Sheets that contain antimony: ionisation energy, electron affinity and energy above the bulk

For 6 sheets that contain antimony, the ionisation energy, electron affinity and energy above the bulk were calculated with LDA. The calculations were done in VASP 6.6.1. The table shows the results.

```
crystal	form	ionisation energy (eV)	electron affinity (eV)	energy above the bulk (J/m²)
SnSb2Te4	2 layers	4.8	4.53	0.32
Sb2Te3	2 layers	4.9	4.57	0.33
GeSb2Te4	single layer	5.0	4.34	0.34
BiSbSe3	single layer	5.7	5.22	0.29
Sb2S3	2 layers	5.9	5.06	0.18
BiSbS3	single layer	6.0	5.45	0.22
```

The electron affinity ranges from 4.34 eV for GeSb2Te4 to 5.45 eV for BiSbS3. The ionisation energy and the electron affinity seem to rise together. There may be exceptions to this. The trend does not hold for GeSb2Te4 and SnSb2Te4. GeSb2Te4 has an ionisation energy of 5.0 eV, while SnSb2Te4 has 4.8 eV. However, GeSb2Te4 has an electron affinity of 4.34 eV, which is smaller than the 4.53 eV of SnSb2Te4. The mean electron affinity differs between two groups. It is 4.48 eV for the 3 crystals that contain tellurium. It is 5.24 eV for the others.